For 12 crystals that contain iron I computed the net spin moment per atom, density of states near the Fermi level and mean nearest-neighbour distance with PBEsol. The calculations were carried out in Quantum ESPRESSO, and the table summarizes the results.

```
crystal                    net moment per atom (μB)  DOS within 0.2 eV of the Fermi level (states/eV per atom)  mean nearest-neighbour distance (Å)
Fe3Co3Pb2C2 (P-4m2)                             0.2                                                       0.90                               2.0755
FeHO2 (Pmn2_1)                                  0.2                                                       0.47                               1.3546
Fe2SiGe (P2_1)                                  0.5                                                       0.87                               2.3029
GaFeO3 (cubic perovskite)                       0.5                                                       0.36                               1.9904
FeSb (NiAs type)                                0.6                                                       0.92                               2.5337
Mn2FeSn (Ama2)                                  1.3                                                       0.82                               2.4827
FeCo2Ni (P3m1)                                  1.6                                                       0.86                               2.4370
Fe3CoAu2 (P3m1)                                 1.6                                                       1.25                               2.5335
MnFe2 (Fmmm)                                    1.7                                                       1.16                               2.3969
Fe2CoPt (Pmmm)                                  1.8                                                       1.02                               2.4979
MnFe2Co2 (C2/m)                                 2.1                                                       0.99                               2.4175
FeCo (P2/c)                                     2.2                                                       0.94                               2.4120
```

As a rule, though not without exception, a crystal with a higher density of states near the Fermi level also has a larger net spin moment per atom here. The trend breaks down for Fe3CoAu2 relative to FeCo. Its density of states near the Fermi level is higher, at 1.25 states/eV per atom against 0.94 states/eV per atom, but its net spin moment per atom is smaller, at 1.6 μB against 2.2 μB.